## Values of maximum gap near the Fermi level and maximum shift of a host atom in indium interstitials in crystals that contain arsenic

For 6 indium interstitials in crystals that contain arsenic, we calculated the maximum gap near the Fermi level and maximum shift of a host atom with r2SCAN, using VASP 6.6.1. The results are collected in the table below.

| crystal | crystal structure | defect | max. gap near the Fermi level (eV) | max. shift of a host atom (Å) |
|---|---|---|---|---|
| Al5InAs5P | Cm | In interstitial, cell of 37 atoms | 0.718 | 0.3 |
| AlIn5As2P4 | P3m1 | In interstitial, cell of 37 atoms | 0.579 | 0.3 |
| AlInAs2 | R3m | In interstitial, cell of 29 atoms | 0.542 | 0.4 |
| GaInAs2 | R3m | In interstitial, cell of 29 atoms | 0.292 | 1.5 |
| Ga3InAsP3 | Cm | In interstitial, cell of 33 atoms | 0.703 | 1.7 |
| Al4GaInAs6 | C222 | In interstitial, cell of 25 atoms | 0.660 | 2.4 |

Of all the entries, the In interstitial in Al5InAs5P reaches the largest maximum gap near the Fermi level (0.718 eV), while the In interstitial in GaInAs2 has the smallest maximum gap near the Fermi level (0.292 eV). Comparing the maximum gap near the Fermi level with the maximum shift of a host atom, no clear trend emerges across these crystals. Splitting the table, we find a mean maximum gap near the Fermi level of 0.667 eV for the 3 crystals that contain phosphorus and of 0.498 eV for all others.